## Worked example: maximum atomic spin moment and maximum gap near the Fermi level of point defects in crystals that contain aluminium

Here we look at 9 point defects in crystals that contain aluminium. Their maximum atomic spin moment and maximum gap near the Fermi level were calculated with PBE, using GPAW, and are collected in the table.

```
crystal,crystal structure,defect,max. spin moment of an atom (μB),max. gap near the Fermi level (eV)
LiAl5S8,F-43m,"Al vacancy (6-fold site), cell of 27 atoms",0.26,1.30
AlCuNCl,P3m1,11.1% Zn,0.10,1.88
AlInO3,R32,"W-doped, cell of 40 atoms",1.88,2.26
Al2O3,R-3,"Cd-doped, cell of 40 atoms",0.11,4.71
AlN,zinc blende,6.25% Zn,0.08,3.14
AlInCu2O4,C2/m,12.5% Pd,0.36,0.21
ScAl2InN4,Pm,"Ge-doped, cell of 32 atoms",0.13,0.76
AlF3,R-3c,"Al vacancy, cell of 31 atoms",0.32,7.22
Al3InAs4,P-4m2,"Al-on-As antisite (next to 2 Al and 2 In), cell of 32 atoms",0.00,0.22
```

For this set, the maximum atomic spin moment and the maximum gap near the Fermi level appear to be unrelated. Of the crystals in the table, the Al vacancy in AlF3 has the largest maximum gap near the Fermi level, 7.22 eV, and AlInCu2O4 with 12.5% Pd the smallest, 0.21 eV.